Calculated minimum optical phonon frequency, maximum zone-centre phonon frequency without LO shift and effective electron mass of crystals that contain phosphorus

For 12 crystals that contain phosphorus, the minimum optical phonon frequency, maximum zone-centre phonon frequency without LO shift and effective electron mass were calculated with r2SCAN using the unnamed code, and the results are gathered in the following table. Whereas the other quantities were calculated, the mean atomic mass is obtained directly from the formula of each crystal.

| crystal | structure | min. optical phonon at Γ (cm⁻¹) | mean atomic mass (u) | max. phonon at Γ, no LO shift (cm⁻¹) | electron mass (mₑ) |
|---|---|---|---|---|---|
| CdSnAsP | I2_12_12_1 | 51.12 | 84.25 | 323.76 | 0.03 |
| GaIn2As2P | I-4m2 | 61.22 | 80.03 | 317.93 | 0.04 |
| GaInP2 | Pmn2_1 | 66.25 | 61.62 | 368.69 | 0.10 |
| Ga4In3P7 | R3m | 37.42 | 60.01 | 383.22 | 0.11 |
| CuAu2PS4 | I-4 | -31.64 | 77.09 | 441.73 | 0.14 |
| AlGa2InP4 | Amm2 | 67.42 | 50.64 | 416.36 | 0.21 |
| Ag5PS4Cl2 | Amm2 | 21.52 | 64.12 | 509.83 | 0.26 |
| B4PN3 | P-43m | 499.59 | 14.53 | 1190.81 | 0.35 |
| AlGa4P5 | R3m | 60.03 | 46.07 | 458.70 | 0.35 |
| Al5InP6 | P3m1 | 49.98 | 36.30 | 479.34 | 0.40 |
| B2PN | P3m1 | 286.31 | 16.65 | 967.81 | 0.41 |
| GePN3 | Amm2 | -51.11 | 29.12 | 1117.48 | 0.45 |

- The highest maximum zone-centre phonon frequency without LO shift in the table is found for B4PN3, namely 1190.81 cm⁻¹, and the lowest for GaIn2As2P, namely 317.93 cm⁻¹.
- As a rough tendency, rather than a strict rule, the maximum zone-centre phonon frequency without LO shift is higher for those crystals whose effective electron mass is larger.
- An exception can be seen in B2PN compared with B4PN3, since B2PN has a larger effective electron mass (0.41 mₑ as opposed to 0.35 mₑ) but a lower maximum zone-centre phonon frequency without LO shift (967.81 cm⁻¹ as opposed to 1190.81 cm⁻¹).

Where the table of phonon frequencies contains a negative value, this stands for an imaginary frequency. A structure with such a mode is not stable in the form in which it was calculated.